**Calculated volume per atom, density and formation energy of crystals of space group P4/mbm**

The table lists the volume per atom, density and formation energy of 15 crystals of space group P4/mbm, calculated with PBEsol in GPAW 26.7.0. The mean atomic mass is not a calculated result. It follows from the chemical formula.

```json
[
  {"crystal": "Li2Pb5", "volume per atom (Å³)": 26.08, "density (g/cm³)": 9.55, "mean atomic mass (u)": 149.98, "formation energy (eV/atom)": -0.13},
  {"crystal": "Y3Au2", "volume per atom (Å³)": 24.35, "density (g/cm³)": 9.01, "mean atomic mass (u)": 132.13, "formation energy (eV/atom)": -0.74},
  {"crystal": "Li2Sn5", "volume per atom (Å³)": 22.93, "density (g/cm³)": 6.28, "mean atomic mass (u)": 86.78, "formation energy (eV/atom)": -0.24},
  {"crystal": "Y2Pd2Pb", "volume per atom (Å³)": 21.76, "density (g/cm³)": 9.13, "mean atomic mass (u)": 119.57, "formation energy (eV/atom)": -0.87},
  {"crystal": "Y2AgGe2", "volume per atom (Å³)": 20.92, "density (g/cm³)": 6.84, "mean atomic mass (u)": 86.19, "formation energy (eV/atom)": -0.79},
  {"crystal": "Lu2Pd2Pb", "volume per atom (Å³)": 20.84, "density (g/cm³)": 12.27, "mean atomic mass (u)": 154.00, "formation energy (eV/atom)": -0.82},
  {"crystal": "Zr3Ga2", "volume per atom (Å³)": 19.38, "density (g/cm³)": 7.08, "mean atomic mass (u)": 82.62, "formation energy (eV/atom)": -0.58},
  {"crystal": "Nb3Ga2", "volume per atom (Å³)": 16.44, "density (g/cm³)": 8.45, "mean atomic mass (u)": 83.63, "formation energy (eV/atom)": -0.40},
  {"crystal": "Li2Ga5", "volume per atom (Å³)": 16.41, "density (g/cm³)": 5.24, "mean atomic mass (u)": 51.79, "formation energy (eV/atom)": -0.18},
  {"crystal": "V2Ga5", "volume per atom (Å³)": 15.00, "density (g/cm³)": 7.12, "mean atomic mass (u)": 64.36, "formation energy (eV/atom)": -0.28},
  {"crystal": "RbAlF4", "volume per atom (Å³)": 13.86, "density (g/cm³)": 3.76, "mean atomic mass (u)": 31.41, "formation energy (eV/atom)": -3.34},
  {"crystal": "Hf3C2", "volume per atom (Å³)": 13.28, "density (g/cm³)": 13.99, "mean atomic mass (u)": 111.90, "formation energy (eV/atom)": -0.37},
  {"crystal": "Sr2HfTiO6", "volume per atom (Å³)": 12.67, "density (g/cm³)": 6.52, "mean atomic mass (u)": 49.76, "formation energy (eV/atom)": -3.31},
  {"crystal": "AgSbO3", "volume per atom (Å³)": 11.91, "density (g/cm³)": 7.74, "mean atomic mass (u)": 55.53, "formation energy (eV/atom)": -0.92},
  {"crystal": "SrTiO3", "volume per atom (Å³)": 11.85, "density (g/cm³)": 5.14, "mean atomic mass (u)": 36.70, "formation energy (eV/atom)": -3.24}
]
```

The volume per atom and the mean atomic mass tend to rise together. Where the volume per atom is larger, the mean atomic mass is mostly higher. One exception is Zr3Ga2 against Hf3C2: Zr3Ga2 has the larger volume per atom (19.38 Å³ against 13.28 Å³), yet its mean atomic mass is lower (82.62 u against 111.90 u). Li2Pb5 has the largest volume per atom in the table, 26.08 Å³, and SrTiO3 the smallest, 11.85 Å³.